# Calculated ionisation energy and minimum direct gap for films with (001) faces

Calculated values of ionisation energy and minimum direct gap for 16 films with (001) faces follow. All runs used HSE06 in the unnamed plane-wave code. Geometries were relaxed with PBEsol in a preceding step.

\begin{tabular}{lrrrr}
\hline
crystal & crystal structure & film & ionisation energy (eV) & minimum direct gap (eV) \\
\hline
Sr10H2N5F3(001) & – & 13 Å, H at the surface & 3.01 & 1.9 \\
Sr10N5Cl2F3(001) & – & 13 Å, Cl at the surface & 3.64 & 2.2 \\
Si(001) & Cmcm & 19.0 Å, H-capped & 4.72 & 1.1 \\
Rh4BiAs3Te4(001) & – & 12 Å, Bi at the surface & 4.73 & 0.6 \\
RhAsTe(001) & – & 12 Å, As at the surface & 5.11 & 0.6 \\
Rh4As3PTe4(001) & – & 12 Å, P at the surface & 5.11 & 0.6 \\
Rh4SbAs3Te4(001) & – & 12 Å, Sb at the surface & 5.12 & 0.7 \\
BaTiS4(001) & C2/c & 11.1 Å & 5.77 & 2.3 \\
La5Bi5Se2O18(001) & – & 10 Å, Se at the surface & 6.29 & 0.9 \\
La5Bi5S2O18(001) & – & 10 Å, S at the surface & 6.59 & 1.2 \\
ZrTiO4(001) & P2/c & 7.6 Å & 7.08 & 4.0 \\
TiO2(001) & I4\_1/amd & 14.3 Å & 7.14 & 3.2 \\
Ti2SeO3(001) & – & 9 Å, Se at the surface & 7.33 & 2.9 \\
LuGaO3(001) & C2/m & 6.0 Å & 7.37 & 3.6 \\
Ti2SO3(001) & – & 9 Å, S at the surface & 7.95 & 3.3 \\
MgTaNbO6(001) & P-42\_1m & 9.2 Å & 8.77 & 3.3 \\
\hline
\end{tabular}

MgTaNbO6(001) has the highest ionisation energy in the table (8.77 eV), and Sr10H2N5F3(001) has the lowest (3.01 eV). Ionisation energy and minimum direct gap mostly rise together here.

Rh4SbAs3Te4(001) runs against this: its ionisation energy is higher than that of Sr10N5Cl2F3(001) (5.12 eV against 3.64 eV), but its minimum direct gap is smaller (0.7 eV against 2.2 eV). Averaged over the 8 crystals that contain oxygen, the ionisation energy is 7.31 eV. The remaining crystals average 4.65 eV.